Calculations with PBEsol in VASP 6.6.1 were carried out for 6 hydrogen interstitials in crystals that contain oxygen, and the resulting maximum gap near the Fermi level and maximum shift of a host atom are tabulated below.

\begin{tabular}{lrrrr}
\hline
crystal & crystal structure & defect & max. gap near the Fermi level (eV) & max. shift of a host atom (Å) \\
\hline
MgZn5O6 & P3m1 & H interstitial, cell of 37 atoms & 0.717 & 0.7 \\
MgCr2O4 & I4\_1/amd & H interstitial, cell of 29 atoms & 0.516 & 0.4 \\
ZnO & zinc blende & H interstitial, cell of 33 atoms & 0.523 & 0.4 \\
Be4TeO7 & F-43m & H interstitial, cell of 49 atoms & 1.558 & 0.3 \\
BaTiO3 & Amm2 & H interstitial, cell of 31 atoms & 1.927 & 0.3 \\
NiP2O6 & P-31m & H interstitial, cell of 28 atoms & 1.596 & 0.1 \\
\hline
\end{tabular}

- The maximum shift of a host atom mostly decreases as the maximum gap near the Fermi level increases.
- This does not hold for the H interstitial in MgZn5O6 and the H interstitial in MgCr2O4. The maximum gap near the Fermi level of the H interstitial in MgZn5O6 is larger, 0.717 eV against 0.516 eV, while its maximum shift of a host atom is larger, 0.7 Å against 0.4 Å.
- Among the crystals listed, the maximum gap near the Fermi level is largest for the H interstitial in BaTiO3 at 1.927 eV and smallest for the H interstitial in MgCr2O4 at 0.516 eV.